# Calculated effective hole mass, effective electron mass and minimum direct gap of crystals of three elements

I calculated the effective hole mass, effective electron mass and minimum direct gap for 13 crystals of three elements with TPSS, using Quantum ESPRESSO, and list the results below. Structural relaxation was done separately, with r2SCAN, before these runs.

| crystal | structure | hole mass (mₑ) | electron mass (mₑ) | minimum direct gap (eV) |
|---|---|---|---|---|
| Al3P2N | P3m1 | 0.38 | 0.19 | 0.358 |
| Na2AgI3 | P-3m1 | 0.94 | 0.25 | 2.692 |
| NaAgBr2 | P3m1 | 1.09 | 0.29 | 1.907 |
| Al2BP3 | P3m1 | 0.42 | 0.36 | 1.205 |
| RbNaH2 | P4/mmm | 0.95 | 0.51 | 2.430 |
| Ca4IBr7 | Cm | 1.64 | 0.75 | 4.277 |
| HfSiO4 | P-3m1 | 1.37 | 0.81 | 4.367 |
| HfTi3O8 | Pmmm | 2.26 | 0.96 | 2.120 |
| ZrTi3O8 | Pmmm | 2.21 | 0.97 | 2.116 |
| RbICl2 | R-3m | 1.38 | 1.07 | 2.562 |
| KICl2 | R-3m | 1.37 | 1.12 | 2.558 |
| LaTaO4 | P2/c | 1.91 | 1.62 | 4.381 |
| YTaO4 | P2/c | 1.93 | 1.75 | 4.620 |

As a rule, a larger effective electron mass goes with a larger effective hole mass in this table, with some exceptions. The tendency does not hold for KICl2 and HfTi3O8. Although KICl2 has the larger effective electron mass, 1.12 mₑ compared with 0.96 mₑ, its effective hole mass of 1.37 mₑ is smaller than the 2.26 mₑ of HfTi3O8. Another case I noted: the effective electron mass of LaTaO4 is larger than that of ZrTi3O8 (1.62 mₑ and 0.97 mₑ), while its effective hole mass, at 1.91 mₑ, is smaller than the 2.21 mₑ I obtained for ZrTi3O8. HfTi3O8 has the largest effective hole mass in the table, at 2.26 mₑ, and Al3P2N the smallest, at 0.38 mₑ.